For 10 films with (11-20) faces that contain arsenic, the table gives the ionisation energy, mean nearest-neighbour distance and band gap as calculated with r2SCAN in VASP 6.6.1.

```
crystal              crystal structure    film  ionisation energy (eV)  mean nearest-neighbour distance (Å)  band gap (eV)
GaInAs2(11-20)                     R3m   6.2 Å                     5.2                                2.491          0.624
Al3GaBiAs3(11-20)                  R3m  10.3 Å                     4.9                                2.479          0.650
BaAgAs(11-20)                 P6_3/mmc   4.5 Å                     3.4                                2.778          1.009
Ga2In3Sb2As3(11-20)                R3m   8.6 Å                     5.0                                2.580          1.099
AlAs(11-20)                   wurtzite   6.0 Å                     5.7                                2.426          1.379
AlGaInAs3(11-20)                  P3m1   8.3 Å                     5.4                                2.466          1.454
Al2InAs3(11-20)                   P3m1   8.2 Å                     5.5                                2.464          1.529
Al2SbAs(11-20)                    P3m1   8.4 Å                     5.4                                2.484          1.661
AlInAs2(11-20)                    P3m1   8.3 Å                     5.5                                2.482          1.806
AlGaSbAs(11-20)                   P3m1   4.2 Å                     5.6                                2.449          1.868
```

No crystal in the table exceeds the band gap of AlGaSbAs(11-20) (1.868 eV), and none falls below that of GaInAs2(11-20) (0.624 eV). Where the band gap is larger, the ionisation energy is mostly higher too. A counterexample is Al2SbAs(11-20), whose band gap of 1.661 eV is larger than the 1.379 eV of AlAs(11-20), while its ionisation energy, 5.4 eV, is lower than the 5.7 eV found for AlAs(11-20). The mean band gap is 1.478 eV for the 7 crystals that contain aluminium and 0.911 eV for all others.